We calculated the longitudinal speed of sound and elastic constant C11 of 13 elemental crystals with PBEsol in Quantum ESPRESSO 7.5, and the table collects the results.

```json
[
  {"crystal": "Ge (diamond)", "longitudinal speed of sound (km/s)": 4.99, "C11 (GPa)": 115.11},
  {"crystal": "V (bcc)", "longitudinal speed of sound (km/s)": 6.10, "C11 (GPa)": 294.61},
  {"crystal": "Pb (diamond)", "longitudinal speed of sound (km/s)": 2.25, "C11 (GPa)": 37.11},
  {"crystal": "Ir (fcc)", "longitudinal speed of sound (km/s)": 5.60, "C11 (GPa)": 643.50},
  {"crystal": "Sr (hcp)", "longitudinal speed of sound (km/s)": 2.74, "C11 (GPa)": 21.42},
  {"crystal": "Pd (hcp)", "longitudinal speed of sound (km/s)": 4.67, "C11 (GPa)": 276.40},
  {"crystal": "Hf (hcp)", "longitudinal speed of sound (km/s)": 3.73, "C11 (GPa)": 189.89},
  {"crystal": "In (I4/mmm)", "longitudinal speed of sound (km/s)": 2.61, "C11 (GPa)": 50.24},
  {"crystal": "Mg (R-3m)", "longitudinal speed of sound (km/s)": 5.96, "C11 (GPa)": 65.99},
  {"crystal": "Se (P3_121)", "longitudinal speed of sound (km/s)": 3.17, "C11 (GPa)": 37.01},
  {"crystal": "Tc (fcc)", "longitudinal speed of sound (km/s)": 6.85, "C11 (GPa)": 482.96},
  {"crystal": "Sc (fcc)", "longitudinal speed of sound (km/s)": 5.25, "C11 (GPa)": 73.00},
  {"crystal": "Os (hcp)", "longitudinal speed of sound (km/s)": 5.97, "C11 (GPa)": 797.12}
]
```

The highest longitudinal speed of sound belongs to Tc, at 6.85 km/s. The lowest belongs to Pb, at 2.25 km/s. A higher elastic constant C11 tends to go with a higher longitudinal speed of sound in this table. For Pd and Mg, the elastic constant C11 is 276.40 GPa and 65.99 GPa, and the longitudinal speed of sound is 4.67 km/s and 5.96 km/s. Here the crystal with the higher elastic constant C11 has the lower longitudinal speed of sound, against the tendency. Another exception is Pb compared with Sr. Although Pb has the higher elastic constant C11, 37.11 GPa against 21.42 GPa for Sr, it has a lower longitudinal speed of sound: 2.25 km/s against 2.74 km/s.